**Crystals of three elements and their volume per atom, shear modulus and longitudinal speed of sound**

This table holds calculated values for 15 crystals of three elements. It gives their volume per atom, shear modulus and longitudinal speed of sound. PET-OMat-S in UPET 0.3.1 was used.

| crystal | structure | volume per atom (Å³) | shear modulus (GPa) | longitudinal speed of sound (km/s) |
|---|---|---|---|---|
| In4Sb3P | Pmm2 | 33.8 | 21 | 3.602 |
| Al4Co3Ni | Im-3m | 11.7 | 79 | 6.723 |
| Cu3Ag3Sn2 | Amm2 | 17.2 | 18 | 3.461 |
| SnSiO4 | C222_1 | 17.4 | 17 | 3.276 |
| PtIrSi | half-Heusler | 15.3 | 85 | 4.731 |
| Ca3LaIn4 | I-4m2 | 29.5 | 21 | 3.594 |
| Al2Co2Cu3 | R3m | 12.4 | 50 | 5.365 |
| Li8TeS3 | Pm-3m | 17.3 | 26 | 5.513 |
| SrNi2O3 | Cmmm | 13.4 | 50 | 5.357 |
| Zr2VZn3 | R-3m | 17.0 | 38 | 4.603 |
| LiAl2Rh | Heusler | 13.7 | 51 | 6.128 |
| CdZnS2 | P-4m2 | 23.0 | 25 | 4.616 |
| NiPt2Rh | P3m1 | 14.3 | 52 | 4.266 |
| TaVSi4 | P6_222 | 13.8 | 125 | 7.073 |
| CrSe2O6 | P2_1/c | 15.3 | 21 | 3.960 |

Crystals with a higher longitudinal speed of sound mostly have a higher shear modulus. One exception is Li8TeS3. It has a higher longitudinal speed of sound than NiPt2Rh (5.513 km/s against 4.266 km/s), but a lower shear modulus (26 GPa against 52 GPa). The trend likewise fails for LiAl2Rh and PtIrSi. With 6.128 km/s, LiAl2Rh has a higher longitudinal speed of sound than PtIrSi at 4.731 km/s. But LiAl2Rh has a lower shear modulus: 51 GPa against 85 GPa. The shear modulus is highest for TaVSi4 (125 GPa) and lowest for SnSiO4 (17 GPa).